The table below lists the surface energy and mean nearest-neighbour distance of 12 films with (110) faces that contain copper, all calculated with PET-OMat-S in UPET.

| crystal | crystal structure | film | surface energy (J/m²) | mean nearest-neighbour distance (Å) |
|---|---|---|---|---|
| CuCl(110) | zinc blende | 9.4 Å | 0.01 | 2.2738 |
| InCuSe2(110) | I-42d | 4.1 Å | 0.28 | 2.4627 |
| AlCu(110) | P4/mmm | 10.3 Å | 1.21 | 2.5927 |
| Al2NiCu(110) | P4/mmm | 8.2 Å | 1.26 | 2.4874 |
| Al2Cu(110) | antifluorite | 12.3 Å | 1.27 | 2.4948 |
| AlNiCu(110) | half-Heusler | 3.9 Å | 1.28 | 2.3679 |
| AlNiCuAg(110) | P4mm | 6.2 Å | 1.29 | 2.4900 |
| TiCu2Au(110) | P4/mmm | 8.9 Å | 1.32 | 2.5961 |
| CoCu2Ag(110) | P4/mmm | 3.8 Å | 1.37 | 2.4393 |
| AlCo2Cu2(110) | Imm2 | 6.2 Å | 1.54 | 2.4514 |
| Al2CuRu(110) | P4/mmm | 6.4 Å | 1.66 | 2.5680 |
| NiCu(110) | P4/mmm | 12.2 Å | 2.04 | 2.4875 |

The surface energy is highest for NiCu(110), at 2.04 J/m², and lowest for CuCl(110), at 0.01 J/m². If you compare the surface energy with the mean nearest-neighbour distance, you will not find a consistent pattern in this table.